The table below lists the static permittivity and lattice parameter a of 7 crystals with the half-Heusler structure, calculated with r2SCAN in the unnamed code.

| crystal | static relative permittivity | a (Å) |
|---|---|---|
| ZrPtSn | 19.7 | 6.378 |
| HfPtSn | 18.7 | 6.345 |
| RbLiSe | 14.1 | 7.368 |
| HfRhSb | 20.6 | 6.265 |
| RbNaSe | 7.7 | 7.552 |
| TiPtSn | 24.0 | 6.188 |
| TiCoSb | 29.4 | 5.853 |

Of the crystals in the table, RbNaSe has the largest lattice parameter a, at 7.552 Å, and TiCoSb has the smallest, at 5.853 Å. There is a broad tendency for the lattice parameter a to move opposite to the static permittivity, so that a higher static permittivity mostly comes with a smaller lattice parameter a. Among the crystals that break the pattern are ZrPtSn and HfPtSn, where a higher static permittivity for ZrPtSn (19.7 against 18.7) goes with a larger lattice parameter a (6.378 Å against 6.345 Å). Replacing one element by the next one down its group does not change the lattice parameter a in a single direction: TiPtSn 6.188 Å, ZrPtSn 6.378 Å, HfPtSn 6.345 Å.